Films that contain silicon compared by density of states near the Fermi level, surface energy and work function

The table lists the density of states near the Fermi level, surface energy and work function of 15 films that contain silicon. All values were calculated with PBEsol in GPAW 26.7.0.

| crystal | crystal structure | film | DOS within 0.2 eV of the Fermi level (states/eV per atom) | surface energy (J/m²) | work function (eV) |
|---|---|---|---|---|---|
| NiPdSi(10-10) | P-62m | 5.3 Å | 0.421 | 2.055 | 4.775 |
| Ni2SiGe(010) | Pmc2_1 | 17.0 Å | 0.427 | 2.281 | 4.433 |
| CoSi2(311) | fluorite | 4.8 Å | 0.517 | 2.268 | 4.768 |
| CoNiSiGe(100) | P2_1 | 13.5 Å | 0.528 | 1.106 | 4.680 |
| W2MoSi5Ge(010) | Cm | 4.6 Å | 0.539 | 2.306 | 4.568 |
| CoNiSi2(100) | P2_1 | 4.4 Å | 0.580 | 1.582 | 4.811 |
| SrScSi2Sn2(010) | Amm2 | 4.2 Å | 0.582 | 0.656 | 3.284 |
| TiSi(10-10) | NiAs type | 11.8 Å | 0.588 | 1.490 | 4.327 |
| Ni2Si(111) | antifluorite | 15.2 Å | 0.608 | 1.620 | 4.585 |
| TiSi2(010) | Fddd | 6.1 Å | 0.611 | 2.133 | 4.741 |
| ZrTiSi2(100) | Pmn2_1 | 3.7 Å | 0.735 | 2.132 | 4.084 |
| HfTaSi(010) | Ima2 | 9.5 Å | 0.865 | 3.199 | 3.526 |
| LaNiPtSi2(100) | I4mm | 4.2 Å | 1.004 | 1.542 | 4.123 |
| HfVNiSi2(100) | I-4m2 | 3.7 Å | 1.022 | 2.059 | 4.009 |
| WSiGe(010) | Pmmn | 4.0 Å | 1.089 | 2.129 | 4.546 |

In this set, the work function does not follow the surface energy in any clear way. The highest surface energy here is 3.199 J/m², for HfTaSi(010). The lowest is 0.656 J/m², for SrScSi2Sn2(010).